The table lists the minimum direct gap, maximum zone-centre phonon frequency without LO shift, minimum optical phonon frequency and mean nearest-neighbour distance of 6 crystals that contain aluminium, calculated with PBE+D4 in VASP.

```
crystal          minimum direct gap (eV)  max. phonon at Γ, no LO shift (cm⁻¹)  min. optical phonon at Γ (cm⁻¹)  mean nearest-neighbour distance (Å)
AlN (wurtzite)                      4.26                                   727                            237.9                                 1.89
Al2SeS (P-6m2)                      2.35                                   484                             26.2                                 2.38
Al5CuS8 (F-43m)                     1.58                                   463                            123.6                                 2.29
Al5AuS8 (F-43m)                     1.31                                   482                             68.2                                 2.34
InAlSb2 (P-4m2)                     0.53                                   311                             44.5                                 2.71
AlInSbAs (Pmm2)                     0.22                                   327                             52.1                                 2.58
```

Of all crystals listed, AlN has the highest minimum optical phonon frequency (237.9 cm⁻¹), while Al2SeS has the lowest minimum optical phonon frequency (26.2 cm⁻¹). A higher minimum optical phonon frequency generally goes with a smaller mean nearest-neighbour distance, although not in every case. InAlSb2 and Al2SeS run against this tendency. InAlSb2 has the higher minimum optical phonon frequency of the two (44.5 cm⁻¹ against 26.2 cm⁻¹), yet its mean nearest-neighbour distance is larger (2.71 Å against 2.38 Å).